Computed with PET-OMAD-S (UPET 0.3.1): density and volume per atom for 15 crystals of space group P-43m that contain phosphorus. Only the mean atomic mass is not a calculated value. It follows from the formula.

```
crystal,mean atomic mass (u),density (g/cm³),volume per atom (Å³)
SiGeP8C4,28.33,0.81,58.3
Al4P3N,26.86,2.56,17.4
B4P3N,18.77,3.10,10.0
Mg3Cu3P4,38.74,3.69,17.4
AlIn3P4,61.92,4.28,24.0
Ga4AsP3,55.84,4.47,20.7
Ga4P3N,48.23,4.55,17.6
In3BP4,59.90,4.70,21.2
In4P3N,70.78,5.20,22.6
Zn3Cu3P4,51.07,5.25,16.2
In4Sb3P,106.94,5.54,32.1
Nb2Cd3P4,71.88,5.57,21.4
Cu3PSe4,67.19,5.57,20.0
Zn4Cu4AsP3,56.96,6.29,15.0
Cu3Hg3P4,91.63,8.08,18.8
```

At 8.08 g/cm³, the density of Cu3Hg3P4 is the highest here. The density of SiGeP8C4, 0.81 g/cm³, is the lowest. The mean atomic mass and the density tend to move together: higher mean atomic mass, higher density. AlIn3P4 breaks the pattern relative to Zn3Cu3P4, with a higher mean atomic mass (61.92 u vs 51.07 u) but a lower density (4.28 g/cm³ vs 5.25 g/cm³). Although the atoms of AlIn3P4 are heavier, each takes up 24.0 Å³ compared with 16.2 Å³ in Zn3Cu3P4. Density is mean atomic mass divided by volume per atom, so AlIn3P4 ends up the less dense of the two. In4P3N and Zn4Cu4AsP3 also break the trend: In4P3N has the higher mean atomic mass (70.78 u against 56.96 u), yet its density is lower (5.20 g/cm³ against 6.29 g/cm³). More room per atom explains it: 22.6 Å³ for In4P3N against 15.0 Å³ for Zn4Cu4AsP3. As density is mean atomic mass divided by volume per atom, this outweighs the heavier atoms of In4P3N. The density averages 5.78 g/cm³ over the 5 crystals that contain copper and 4.08 g/cm³ over the rest.